### Table of crystals that contain phosphorus with their formation energy and elastic constant C11

Here are 11 crystals that contain phosphorus with their formation energy and elastic constant C11. The values come from MACE-MPA-0 calculations run in MACE. Keep in mind that calculations like these don't tell you whether all of these crystals can actually be made. Some of them exist only on paper.

```
crystal       structure  formation energy (eV/atom)  C11 (GPa)
FeMoBiP            P3m1                      -0.009      186.1
ZrZn4Sb2P2       P4/mmm                      -0.189       99.3
AlGa2SbP4         P-4m2                      -0.253      112.6
CaPbP             P-6m2                      -0.318       41.4
WP              WC type                      -0.333      422.6
AlIn2AsP2         I-4m2                      -0.343      122.7
MgZn2P2           P-3m1                      -0.368      135.6
Al4Ga4AsP3N4        R3m                      -0.424      139.5
RbScPBr             R3m                      -1.282       58.7
LaP           rock salt                      -1.593      149.8
CaLaPO             R-3m                      -2.139       96.8
```

FeMoBiP has the highest formation energy in the table (-0.009 eV/atom), and CaLaPO has the lowest formation energy (-2.139 eV/atom). In this set, knowing the elastic constant C11 doesn't tell you much about the formation energy.